**Computed bulk moduli for crystals of space group P4/nmm**

For 9 crystals of space group P4/nmm, the table reports the bulk moduli as calculated with PBEsol in the unnamed code. Unlike the other columns, the mean atomic mass follows directly from the formula, not from the calculations.

| crystal | mean atomic mass (u) | bulk modulus (GPa) |
|---|---|---|
| ZrSiTe | 82 | 52 |
| Ta2Se | 147 | 52 |
| ZrTeSe | 99 | 64 |
| ZrSnTe | 113 | 93 |
| LaOF | 58 | 116 |
| YOF | 41 | 135 |
| ZrSiS | 50 | 141 |
| ScOF | 27 | 159 |
| ZrSiO | 45 | 186 |

The bulk modulus drops steadily along ScOF 159 GPa, YOF 135 GPa, LaOF 116 GPa, where a single element descends its group. Crystals with a higher mean atomic mass tend to have a lower bulk modulus, though not in every case. ZrSnTe runs against this trend. Its mean atomic mass is higher than that of ZrSiTe (113 u against 82 u), yet its bulk modulus is higher (93 GPa against 52 GPa). The mean bulk modulus is 149 GPa for the 4 crystals that contain oxygen and 80 GPa for all other entries.